Calculated band gaps of crystals of space group P4/mmm that contain oxygen

optB86b-vdW calculations performed in VASP 6.6.1 provide the band gaps of the 18 crystals of space group P4/mmm that contain oxygen collected here. The crystal structures used here had previously been relaxed with PBEsol. Unlike the other columns, the mean atomic mass is determined by the formula alone and was not calculated.

```
crystal    mean atomic mass (u)  band gap (eV)
CaSn2PbO6                  58.1           1.62
Sr2LaNbO6                  50.3           0.00
KLaSn2O6                   51.1           1.64
BaSrHf2O6                  67.8           3.69
NbGaPb2O6                  67.3           1.20
SrCaNb2O6                  41.0           0.00
VGaPb2O6                   63.1           0.00
Ba2GeSnO6                  56.2           0.19
ScPb2BiO6                  76.4           0.18
CaZr2PbO6                  52.6           3.22
YAlBi2O6                   63.0           0.00
BaCaNb2O6                  45.9           0.00
ScNbPb2O6                  64.8           1.39
Sr2ScNbO6                  40.9           0.76
Sr2NbBiO6                  57.3           0.00
ScTaPb2O6                  73.6           2.05
LuAlBi2O6                  71.6           0.00
Sr2ZrTiO6                  41.0           1.82
```

No clear relation between band gap and mean atomic mass is apparent in this table. The 4 crystals that contain bismuth have a mean band gap of 0.04 eV, compared with 1.26 eV for the others.